The electron affinity, minimum direct gap and ionisation energy listed here for 10 films with (10-10) faces are calculated values. We obtained them with LDA in VASP 6.6.1.

\begin{tabular}{lrrrrr}
\hline
crystal & crystal structure & film & electron affinity (eV) & minimum direct gap (eV) & ionisation energy (eV) \\
\hline
AlN(10-10) & wurtzite & 5.4 Å & 3.36 & 2.67 & 5.9 \\
MgS(10-10) & P6\_3mc & 6.9 Å & 3.39 & 3.05 & 6.4 \\
MgTe(10-10) & wurtzite & 7.9 Å & 3.56 & 2.47 & 6.0 \\
InP(10-10) & wurtzite & 3.6 Å & 3.73 & 1.71 & 5.4 \\
InSb(10-10) & wurtzite & 3.9 Å & 3.91 & 1.38 & 5.0 \\
AlAs(10-10) & wurtzite & 13.8 Å & 4.13 & 1.57 & 5.5 \\
Ga3SbAs2(10-10) & – & 10 Å, Sb at the surface & 4.14 & 0.34 & 4.3 \\
AlP(10-10) & wurtzite & 6.6 Å & 4.18 & 2.05 & 5.9 \\
CdTe(10-10) & wurtzite & 11.8 Å & 4.20 & 1.19 & 5.4 \\
CdSe(10-10) & – & 11 Å, Se at the surface & 4.73 & 1.07 & 5.8 \\
\hline
\end{tabular}

As a rule, the ionisation energy is higher where the minimum direct gap is larger. This is a tendency, not a strict law. InP(10-10) and CdSe(10-10) are an example where the tendency fails: the minimum direct gap of InP(10-10) is larger (1.71 eV against 1.07 eV), and still its ionisation energy, 5.4 eV, is lower than the 5.8 eV found for CdSe(10-10).